### Table of calculated minimum direct gaps: crystals that contain fluorine

Using GPAW 26.7.0 with rSCAN, we calculated the minimum direct gaps of 11 crystals that contain fluorine. The table summarizes the values. The calculations were performed on crystal structures previously relaxed with PBE. The mean atomic mass in the table is not a result of the calculations. It follows directly from the formula.

\begin{tabular}{lrrr}
\hline
crystal & structure & minimum direct gap (eV) & mean atomic mass (u) \\
\hline
ScCuF4 & R-3m & 1.03 & 30.7 \\
NaTiTlF6 & F-43m & 4.01 & 43.2 \\
CdPbF4 & R-3m & 4.22 & 65.9 \\
CsRb3Br2F2 & I4/mmm & 4.73 & 73.4 \\
CaCdF4 & P4/mmm & 4.89 & 38.1 \\
PbF2 & fluorite & 4.98 & 81.7 \\
Cs2NaBiF6 & Fm-3m & 5.63 & 61.2 \\
Cs2NaInF6 & Fm-3m & 6.10 & 51.8 \\
Ba3PbF8 & Pm-3m & 6.11 & 64.3 \\
SrF2 & fluorite & 7.46 & 41.9 \\
NaLi2F3 & I4/mmm & 8.15 & 15.6 \\
\hline
\end{tabular}

No consistent pattern links the mean atomic mass to the minimum direct gap here. Of the crystals in the table, NaLi2F3 has the largest minimum direct gap, at 8.15 eV, and ScCuF4 has the smallest, at 1.03 eV.